For 8 crystals that contain tungsten, Drude plasma energy, mean nearest-neighbour distance and Fermi velocity were computed with PBEsol, using VASP, and are collected below. The column for mean atomic mass is fixed by each formula and was not calculated.

```
crystal           mean atomic mass (u)  Drude plasma energy (eV)  mean nearest-neighbour distance (Å)  mean Fermi velocity (×10⁵ m/s)
Cu2W (P6/mmm)                    103.6                      4.69                                2.452                           2.738
TiAlPtW (P4mm)                   113.4                      4.36                                2.676                           3.491
TaWMo2 (Cmm2)                    139.2                      6.96                                2.708                           7.097
CuIr2W (P4/mmm)                  158.0                      7.30                                2.646                           5.309
TaW2 (Fmmm)                      182.9                      7.20                                2.728                           7.942
W2Mo (CdI2 type)                 154.5                      7.90                                2.725                           7.926
WMoSiB (P3m1)                     79.7                      4.91                                2.323                           3.627
W3Mo (R-3m)                      161.9                      7.77                                2.728                           7.859
```

At the top of the range sits W2Mo, with a Drude plasma energy of 7.90 eV. TiAlPtW is at the bottom with 4.36 eV. As a rule, though with exceptions, the Fermi velocity is higher in crystals whose Drude plasma energy is higher. An exception is W3Mo against TaW2. Its Drude plasma energy is higher (7.77 eV against 7.20 eV), yet its Fermi velocity is lower (7.859 ×10⁵ m/s against 7.942 ×10⁵ m/s). Although CuIr2W and TaW2 hardly differ in Drude plasma energy (7.30 eV versus 7.20 eV), their Fermi velocity values, 5.309 ×10⁵ m/s and 7.942 ×10⁵ m/s, are clearly different.